Below are the volume per atom and minimum optical phonon frequency of 21 crystals of space group P2/m, all calculated with PET-OMAD-S in UPET 0.3.1.

```
crystal,volume per atom (Å³),min. optical phonon at Γ (cm⁻¹)
Sc2AlInN4,10.8,154.16
NbWMo2,15.9,151.73
TaW3,16.1,133.68
Sc5InN6,11.4,126.86
YAl2InN4,10.8,116.85
ScTaMo2,16.8,114.14
YIn5N6,12.9,100.70
Al6Cu2Ir,16.2,75.51
Li2ScTaSe4,18.7,75.40
Cu5Pt,12.1,74.87
Al2CuAg,14.7,71.94
GaCu7,11.7,71.85
Nb3Ag,17.3,70.14
PtSnS4,19.8,46.85
ZrPd2PtGe2,16.0,20.70
BaLaSi4,22.4,-47.91
Nb2PNO,17.2,-60.23
Hf5Nb3N8,11.1,-81.45
LaSc2AlN4,12.5,-143.61
Ti7MoN8,9.3,-174.02
TiMo2N3,9.7,-255.04
```

Of all the crystals here, BaLaSi4 has the largest volume per atom (22.4 Å³) and Ti7MoN8 the smallest (9.3 Å³). The minimum optical phonon frequency and the volume per atom don't seem to be related in any clear way here.

For Li2ScTaSe4 and Cu5Pt, a similar minimum optical phonon frequency (75.40 cm⁻¹, 74.87 cm⁻¹) goes with a clearly different volume per atom (18.7 Å³, 12.1 Å³). A mean volume per atom of 11.7 Å³ holds for the 9 crystals that contain nitrogen, compared with 16.5 Å³ for the others.

The table lists phonon frequencies, with imaginary ones written as negative numbers. A negative value therefore tells us the structure is unstable in this form.